# Calculated band gap and elastic constant C13 of crystals that contain sulfur

We collect here the band gap and elastic constant C13 of 9 crystals that contain sulfur. PBE+D4 calculations in CP2K provide every value.

```
crystal     structure  band gap (eV)  C13 (GPa)
In4TeSe2S        P3m1          0.227       14.5
La2Se2S         P-6m2          1.035       12.2
Al4TeSe2S        P3m1          0.637       11.4
In2SeS          P-6m2          0.370       14.9
Zn3HgSe2S2       P3m1          0.725       41.6
ZnHgS2          P-4m2          0.516       58.5
Li4SeS           R-3m          3.314       17.6
Al2SeS          P-6m2          1.192       11.1
Zn2SeS          P-4m2          1.585       57.8
```

In this set, the band gap does not follow the elastic constant C13 in any recognizable way. The elastic constant C13 ranges from 11.1 GPa for Al2SeS to 58.5 GPa for ZnHgS2.

PBE+D4 usually gives band gaps that are smaller than the measured values.